## Calculated volume per atom and density of crystals of two elements

This table gathers calculated values of volume per atom and density for 16 crystals of two elements. The calculations used PBEsol and were run in the unnamed code. We list the mean atomic mass for reference. It follows from the formula.

| crystal | volume per atom (Å³) | mean atomic mass (u) | density (g/cm³) |
|---|---|---|---|
| HgSb (zinc blende) | 32.8 | 161 | 8.16 |
| SnO2 (P6_422) | 22.6 | 50 | 3.68 |
| InAs (rock salt) | 22.6 | 95 | 6.99 |
| As2Se (P1) | 21.8 | 76 | 5.80 |
| CoBr (P6/mmm) | 21.2 | 69 | 5.43 |
| Si3Ge (R3m) | 20.7 | 39 | 3.15 |
| YRh (CsCl type) | 19.4 | 96 | 8.21 |
| Ag2S (antifluorite) | 18.8 | 83 | 7.29 |
| Si3Br (P4/mmm) | 17.3 | 41 | 3.94 |
| Rh2S3 (corundum) | 15.9 | 60 | 6.32 |
| EuO (rock salt) | 15.3 | 84 | 9.11 |
| TaS (WC type) | 15.0 | 107 | 11.79 |
| MnF2 (CdI2 type) | 12.9 | 31 | 3.98 |
| Ta2O5 (C2) | 11.0 | 63 | 9.56 |
| Ni3Ge (Cu3Au type) | 10.9 | 62 | 9.43 |
| GaN (CsCl type) | 9.9 | 42 | 7.04 |

Crystals with a higher mean atomic mass tend to have a higher density as well. The trend does not hold for InAs and Ni3Ge. Although InAs has the higher mean atomic mass (95 u versus 62 u), its density of 6.99 g/cm³ is lower than the 9.43 g/cm³ of Ni3Ge. The lower density of InAs compared with Ni3Ge follows from its volume per atom of 22.6 Å³ against 10.9 Å³, which outweighs its heavier atoms. The density is highest for TaS (11.79 g/cm³) and lowest for Si3Ge (3.15 g/cm³).